# Maximum atomic spin moment, density and volume per atom across crystals that contain iron

This covers 8 crystals that contain iron. For each one the table gives maximum atomic spin moment, density and volume per atom, calculated with MS2 in VASP 6.6.1.

\begin{tabular}{lrrr}
\hline
crystal & max. spin moment of an atom (μB) & density (g/cm³) & volume per atom (Å³) \\
\hline
FePb (P2\_13) & 2.52 & 11.685 & 18.691 \\
FeMo2 (CdI2 type) & 2.53 & 9.571 & 14.328 \\
FePd (CsCl type) & 3.15 & 9.819 & 13.720 \\
FePd (R-3m) & 3.04 & 10.008 & 13.462 \\
FePd (P4/mmm) & 3.05 & 10.083 & 13.361 \\
BaFeO3 (cubic perovskite) & 3.01 & 6.692 & 11.969 \\
Fe5Co3NiPt (P4mm) & 2.98 & 10.111 & 11.657 \\
FeNi (R-3m) & 2.67 & 8.737 & 10.885 \\
\hline
\end{tabular}

I see no clear link between volume per atom and maximum atomic spin moment in this table. Of these crystals, 3 contain palladium. Their mean maximum atomic spin moment is 3.08 μB, against 2.74 μB for the rest. The maximum atomic spin moment ranges from 2.52 μB for FePb to 3.15 μB for FePd (CsCl type).